For 8 crystals of space group Fm-3m that contain fluorine, the volume per atom, density and minimum direct gap were calculated at the WC level in SIESTA 5.4.2. The results are tabulated below.

```
crystal   volume per atom (Å³)  density (g/cm³)  minimum direct gap (eV)
Rb2KBiF6                 21.50             4.12                    4.859
Rb2KInF6                 19.16             3.80                    5.387
Rb2KScF6                 18.27             3.35                    6.636
YF3                      10.45             5.80                    6.146
InF3                      9.94             7.17                    1.278
BiF3                     11.66             9.47                    4.100
SbF3                     11.12             6.67                    3.407
RbKCa2F6                 17.12             3.09                    6.509
```

The minimum direct gap ranged from 1.278 eV for InF3 to 6.636 eV for Rb2KScF6. Crystals with a larger minimum direct gap generally had a lower density. Rb2KScF6 and RbKCa2F6 went against this trend. Rb2KScF6 had the larger minimum direct gap of the two (6.636 eV against 6.509 eV), yet its density was higher: 3.35 g/cm³ against 3.09 g/cm³. Averaged over the 4 crystals that contain potassium, the minimum direct gap was 5.848 eV. For the rest it was 3.733 eV.